## Calculated band gaps of crystals that contain hafnium

Listed are 14 crystals that contain hafnium with their band gaps, as calculated with G0W0@PBE in VASP. Before these calculations, the structures were relaxed with r2SCAN. Unlike the other quantities, the mean atomic mass is taken from the formula rather than calculated.

```
crystal,structure,band gap (eV),mean atomic mass (u)
HfO2,P4_2/nmc,6.2,70
HfO2,P2_1/c,5.7,70
HfO2,rutile,5.5,70
HfO2,fluorite,5.2,70
HfSnO4,P4/nbm,4.5,60
Hf3SiO8,Immm,4.4,58
Hf3TiO8,P2/m,4.0,59
NaSrHfNbO6,F-43m,3.8,48
MgHfO3,P4mm,3.5,50
Hf2SiGeO8,C2/m,3.4,49
NaHf2BiO6,P4/mmm,2.9,68
Hf3SnO8,Pm-3m,1.6,65
HfC,zinc blende,0.6,95
HfN,rock salt,0.0,96
```

The table shows no clear relation between band gap and mean atomic mass. The band gap ranges from 0.0 eV for HfN to 6.2 eV for HfO2 (P4_2/nmc).